Crystals that contain germanium: minimum direct gaps

We calculated minimum direct gaps for 10 crystals that contain germanium with revTPSS, running VASP. The values follow. All calculations use structures relaxed with rev-vdW-DF2. Unlike the other columns, mean atomic mass is taken from the formula, not calculated.

```
crystal    structure  minimum direct gap (eV)  mean atomic mass (u)
Mg3GeO4           Cm                    2.157                  26.2
MgGeO2          P4mm                    1.647                  32.2
MgGe3O4         P4mm                    1.597                  38.3
GeSn3O4           Cm                    1.550                  61.6
GeSn3O4         P2_1                    1.432                  61.6
Ge3SnSe3S         Pm                    0.933                  75.7
GeSe            Pnma                    0.959                  75.8
Pt3GeO4           Cm                    0.270                  90.2
GeSb2Se4         R3m                    0.296                  90.3
Ge4SnTe4S        R3m                    0.594                  95.2
```

Minimum direct gap ranges from 0.270 eV for Pt3GeO4 to 2.157 eV for Mg3GeO4. As a rule, though not in every case, the crystals with a larger minimum direct gap have a lower mean atomic mass. The tendency fails for Ge4SnTe4S and Pt3GeO4: minimum direct gap 0.594 eV against 0.270 eV, mean atomic mass 95.2 u against 90.2 u. The crystal with the larger minimum direct gap, Ge4SnTe4S, has the higher mean atomic mass.